We calculate the electron affinity and band gap of 10 films that contain iodine with LDA in VASP and collect the values in the table below. The calculations start from structures already relaxed with PBE.

```
crystal,crystal structure,film,electron affinity (eV),band gap (eV)
Cs2RbTlI4(11-20),–,"11 Å, Tl at the surface",2.227,3.34
CsRbI2(11-20),–,"11 Å, Rb at the surface",2.196,3.23
Cs2RbKI4(11-20),–,"11 Å, K at the surface",2.262,3.22
Cs2RbNaI4(11-20),–,"11 Å, Na at the surface",2.457,3.13
Sr2H3I(11-20),P-3m1,10.6 Å,1.680,2.12
BiSeI(010),Pnma,8.4 Å,4.138,1.82
Mg2AsI(11-20),R3m,4.4 Å,3.655,1.78
BiSb2I2Br(100),P2_1,8.7 Å,4.475,1.14
LiGaAsI(11-20),R3m,12.4 Å,4.252,0.99
Cs2SnI6(111),Fm-3m,20.9 Å,5.630,0.26
```

The electron affinity peaks at 5.630 eV for Cs2SnI6(111) and bottoms out at 1.680 eV for Sr2H3I(11-20). A larger electron affinity tends to go with a smaller band gap. Cs2RbTlI4(11-20) and Sr2H3I(11-20) go against this tendency: Cs2RbTlI4(11-20) has the larger electron affinity (2.227 eV against 1.680 eV), yet its band gap is larger (3.34 eV against 2.12 eV).